I calculated the minimum direct gap, electronic permittivity and maximum zone-centre phonon frequency without LO shift for 7 crystals of three elements with PBEsol, using VASP 6.6.1, and list the results below.

| crystal | structure | minimum direct gap (eV) | electronic relative permittivity | max. phonon at Γ, no LO shift (cm⁻¹) |
|---|---|---|---|---|
| SrCO3 | Pnma | 4.371 | 2.822 | 1540.6 |
| Cs3Bi2Cl9 | P321 | 2.999 | 3.481 | 281.9 |
| Al3InO6 | R3 | 3.765 | 3.701 | 702.0 |
| YTlBr4 | Cmmm | 2.752 | 3.857 | 192.8 |
| TaBO4 | I4_1/amd | 3.592 | 5.190 | 987.0 |
| HfTi3O8 | Immm | 2.122 | 7.037 | 801.4 |
| PbTiO3 | Amm2 | 2.266 | 7.545 | 577.0 |

I see a general tendency for the electronic permittivity to decrease as the minimum direct gap increases. Al3InO6 goes against this. Its minimum direct gap is larger than that of Cs3Bi2Cl9 (3.765 eV against 2.999 eV), yet its electronic permittivity is higher (3.701 against 3.481). I find the largest value of minimum direct gap for SrCO3, 4.371 eV, and the smallest for HfTi3O8, 2.122 eV.